Below, the mean nearest-neighbour distance, density and band gap are listed for 14 crystals that contain sodium. These values were obtained from calculations with PBE+D3(BJ) in the unnamed code. The mean atomic mass is not a result of the calculations but follows directly from the formula.

| crystal | mean nearest-neighbour distance (Å) | mean atomic mass (u) | density (g/cm³) | band gap (eV) |
|---|---|---|---|---|
| NaGaS2 (P-6m2) | 2.47 | 39.21 | 2.72 | 0.000 |
| NaGaTeSe (P-6m2) | 2.65 | 74.82 | 4.19 | 0.000 |
| NaGaSeS (P-6m2) | 2.57 | 50.94 | 3.42 | 0.000 |
| NaAlTe2 (Amm2) | 2.76 | 76.29 | 4.59 | 0.000 |
| NaIn2CuI8 (P3m1) | 3.01 | 110.95 | 5.58 | 0.000 |
| Na2Ga2TeSe3 (R3m) | 2.71 | 68.74 | 4.30 | 0.000 |
| NaTi2HO5 (Cm) | 1.71 | 22.19 | 3.24 | 0.217 |
| Na3Sb (P6_3/mmc) | 3.07 | 47.68 | 2.84 | 0.566 |
| NaYI2F2 (R3m) | 2.57 | 67.28 | 4.36 | 0.599 |
| NaBiO2 (P4mm) | 2.25 | 65.99 | 7.21 | 1.012 |
| NaLiNb2Br12 (Pc) | 2.55 | 73.41 | 4.24 | 1.455 |
| NaNbCl6 (P2_1/c) | 2.41 | 41.07 | 2.67 | 2.256 |
| NaHf2HO5 (Cm) | 1.81 | 51.22 | 6.68 | 2.996 |
| NaHO (P4/nmm) | 1.43 | 13.33 | 2.14 | 3.462 |

For NaGaSeS and NaLiNb2Br12, the mean nearest-neighbour distance is nearly the same, 2.57 Å against 2.55 Å. Their band gaps, however, are clearly different, 0.000 eV against 1.455 eV. The mean nearest-neighbour distance and the band gap broadly run in opposite directions: the crystals with a larger mean nearest-neighbour distance mostly have a smaller band gap. An exception is seen with Na3Sb and NaGaS2: Na3Sb has the larger mean nearest-neighbour distance (3.07 Å against 2.47 Å), yet its band gap (0.566 eV) is larger than that of NaGaS2 (0.000 eV). For the 3 crystals that contain hydrogen, the mean band gap is 2.225 eV. For the remaining ones, it is 0.535 eV.